Crystals that contain cobalt and their maximum atomic spin moment and Young's modulus

Set out below are the maximum atomic spin moment and Young's modulus of 10 crystals that contain cobalt. Every value was calculated with VASP, using PBE.

```json
[
  {"crystal": "Fe3Co2Pt (P4/mmm)", "max. spin moment of an atom (μB)": 2.86, "Young's modulus (GPa)": 217},
  {"crystal": "CdFeCo2 (Heusler)", "max. spin moment of an atom (μB)": 2.76, "Young's modulus (GPa)": 117},
  {"crystal": "Al3FeCo4 (Im-3m)", "max. spin moment of an atom (μB)": 2.67, "Young's modulus (GPa)": 222},
  {"crystal": "CoF2 (P4_2/mnm)", "max. spin moment of an atom (μB)": 2.65, "Young's modulus (GPa)": 82},
  {"crystal": "Fe3Co (Fm-3m)", "max. spin moment of an atom (μB)": 2.61, "Young's modulus (GPa)": 243},
  {"crystal": "CoAu3 (Cu3Au type)", "max. spin moment of an atom (μB)": 1.92, "Young's modulus (GPa)": 49},
  {"crystal": "CoPt (P4/mmm)", "max. spin moment of an atom (μB)": 1.91, "Young's modulus (GPa)": 280},
  {"crystal": "CoCu2 (I4/mmm)", "max. spin moment of an atom (μB)": 1.65, "Young's modulus (GPa)": 147},
  {"crystal": "CoCu2 (fluorite)", "max. spin moment of an atom (μB)": 1.61, "Young's modulus (GPa)": 12},
  {"crystal": "Ta2CoMo (Heusler)", "max. spin moment of an atom (μB)": 0.97, "Young's modulus (GPa)": 239}
]
```

The extremes of Young's modulus are found in CoPt (280 GPa) and CoCu2 (fluorite) (12 GPa). Knowing the Young's modulus of a crystal in this set would tell one little about its maximum atomic spin moment. Fe3Co and Ta2CoMo have almost the same Young's modulus (243 GPa and 239 GPa), but clearly different maximum atomic spin moments: 2.61 μB and 0.97 μB.